Density and lattice parameter a computed for crystals of space group P-31c

For 6 crystals of space group P-31c, the density and lattice parameter a given below were obtained from MACE-MPA-0 calculations performed with MACE. The mean atomic mass listed in the table follows from the composition and requires no calculation.

| crystal | density (g/cm³) | a (Å) | mean atomic mass (u) |
|---|---|---|---|
| LiGaPtCl6 | 4.22 | 6.216 | 53.83 |
| Sn6O | 7.24 | 5.900 | 104.04 |
| CaLiVF6 | 2.96 | 5.268 | 23.55 |
| Ag5HgSbO6 | 8.05 | 6.038 | 73.67 |
| LiGaNiCl6 | 3.25 | 6.100 | 38.67 |
| LiGaPdCl6 | 3.45 | 6.220 | 43.98 |

The data suggest that the density is generally higher in crystals whose mean atomic mass is higher. An exception is Sn6O: its mean atomic mass (104.04 u) is higher than that of Ag5HgSbO6 (73.67 u), yet its density (7.24 g/cm³) is lower than that of Ag5HgSbO6 (8.05 g/cm³).

The lower density of Sn6O relative to Ag5HgSbO6, despite its heavier atoms, follows from its larger volume per atom: 23.9 Å³ for Sn6O and 15.2 Å³ for Ag5HgSbO6. Density being the ratio of mean atomic mass to volume per atom, no further explanation is needed. Descending the group, the density grows steadily (LiGaNiCl6 3.25 g/cm³, LiGaPdCl6 3.45 g/cm³, LiGaPtCl6 4.22 g/cm³). The density ranges from 2.96 g/cm³ for CaLiVF6 to 8.05 g/cm³ for Ag5HgSbO6.